### Sheets that contain selenium, calculated effective electron mass and effective hole mass

Listed below are 8 sheets that contain selenium together with their effective electron mass and effective hole mass. All values were calculated with LDA using CP2K.

| crystal | form | electron mass (mₑ) | hole mass (mₑ) |
|---|---|---|---|
| InSe | 3 layers | 0.13 | 1.437 |
| GaSe | single layer | 0.14 | 3.144 |
| Al4TeSeS2 | single layer | 0.41 | 0.231 |
| SiSeS | single layer | 0.23 | 0.389 |
| As2Se3 | single layer | 0.11 | 0.690 |
| ScSbSe3 | single layer | 0.20 | 0.354 |
| Sb2Se3 | 2 layers | 0.19 | 0.684 |
| GaSbSe3 | single layer | 0.30 | 0.344 |

A tendency can be seen for the effective hole mass to be smaller in crystals whose effective electron mass is larger. An exception is found for GaSe and As2Se3: the effective electron mass of GaSe is larger (0.14 mₑ against 0.11 mₑ), yet its effective hole mass is larger (3.144 mₑ against 0.690 mₑ). Of all crystals in the table, Al4TeSeS2 has the smallest effective hole mass (0.231 mₑ) and GaSe the largest (3.144 mₑ).